# Computed densities of states near the Fermi level: crystals that contain palladium

For this exercise we took 12 crystals that contain palladium and calculated their densities of states near the Fermi level with r2SCAN, using VASP 6.6.1. The results are in the table. All structures had been relaxed with PBE before we ran the calculations described here. The mean atomic mass in the table was not a result of the calculations. It followed directly from the chemical formula.

| crystal | structure | DOS within 0.2 eV of the Fermi level (states/eV per atom) | mean atomic mass (u) |
|---|---|---|---|
| Cr6PdIr | P-6m2 | 1.353 | 76.33 |
| CoNiPd2 | Pmm2 | 0.827 | 82.62 |
| PdMoGe | P-62m | 0.801 | 91.67 |
| TiPdSi | F222 | 0.736 | 60.79 |
| PdPtW6 | P4/mmm | 0.713 | 175.57 |
| PdO2 | fluorite | 0.603 | 46.14 |
| Ni2PdPtSi4 | Pm | 0.314 | 66.40 |
| PdSi | P2_13 | 0.295 | 67.25 |
| NiPdGe2 | Pmn2_1 | 0.276 | 77.59 |
| PdSi | Pnma | 0.270 | 67.25 |
| PdGe | Pnma | 0.240 | 89.53 |
| NiPdGe | P4/nmm | 0.168 | 79.25 |

Sorting the crystals by mean atomic mass did not put the density of states near the Fermi level in any clear order. We compared Cr6PdIr and NiPdGe2, which had nearly the same mean atomic mass: 76.33 u and 77.59 u. Their density of states near the Fermi level came out clearly different, at 1.353 states/eV per atom and 0.276 states/eV per atom. Looking down the density of states near the Fermi level column, we found the largest value for Cr6PdIr (1.353 states/eV per atom) and the smallest for NiPdGe (0.168 states/eV per atom).